For 16 point defects in crystals that contain oxygen, the defect formation energy, outward shift of the neighbours and maximum shift of a host atom were calculated with PBEsol using GPAW 26.7.0, and the results are given in the table.

| crystal | crystal structure | defect | defect formation energy (eV) | mean outward shift of neighbours (Å) | max. shift of a host atom (Å) |
|---|---|---|---|---|---|
| GeSnO4 | Pmn2_1 | O vacancy (next to 3 Ge), cell of 23 atoms | 4.538 | -0.008 | 0.152 |
| ZnWO4 | P2/c | W-on-Zn antisite, cell of 24 atoms | 2.032 | -0.089 | 0.136 |
| MgZn3O4 | P3m1 | Zn vacancy (site 3 of 3), cell of 31 atoms | 5.683 | 0.158 | 0.187 |
| CaCd3O4 | P4/mmm | Cd vacancy (site 2 of 2), cell of 31 atoms | 4.146 | 0.158 | 0.182 |
| Bi2BrClO2 | – | Br-on-Cl antisite, sheet, cell of 24 atoms | 0.245 | -0.001 | 0.008 |
| Mg3CuO4 | Pm-3m | O vacancy (next to 6 Mg), cell of 31 atoms | 6.473 | 0.066 | 0.066 |
| WO3 | ReO3 type | W vacancy, cell of 31 atoms | 18.674 | 0.026 | 0.026 |
| WMoO6 | P4mm | O vacancy (next to 1 Mo and 1 W), cell of 31 atoms | 2.764 | -0.044 | 2.182 |
| SiO2 | P1 | O vacancy (site 1 of 8), cell of 23 atoms | 1.345 | -0.161 | 0.311 |
| TaNbO5 | Pmc2_1 | Ta vacancy, cell of 27 atoms | 18.557 | 0.102 | 0.550 |
| ZnCdO2 | P3m1 | Cd-on-Zn antisite (site 3 of 3), cell of 36 atoms | 0.769 | 0.178 | 0.188 |
| SnSiO4 | Cmmm | O vacancy (3-fold site), cell of 23 atoms | 3.875 | 0.119 | 0.235 |
| ScAl2InO6 | R3 | In-on-Sc antisite, cell of 40 atoms | 4.959 | 0.045 | 0.070 |
| AlInO2 | P6_3/mmc | Al vacancy, cell of 31 atoms | 10.753 | 0.167 | 0.171 |
| GeSn3O8 | Cmmm | Sn vacancy (site 1 of 2), cell of 23 atoms | 11.882 | 0.063 | 0.113 |
| ZrHf2TiO8 | P-42m | O vacancy (3-fold site), cell of 23 atoms | 5.933 | -0.011 | 0.126 |

The maximum shift of a host atom is largest for the O vacancy in WMoO6 (2.182 Å) and smallest for the Br-on-Cl antisite in Bi2BrClO2 (0.008 Å). The defect formation energy and the maximum shift of a host atom do not appear to be related in any systematic way here. Neutral defects are assumed throughout, and atoms added or removed are taken from or given to the pure elements.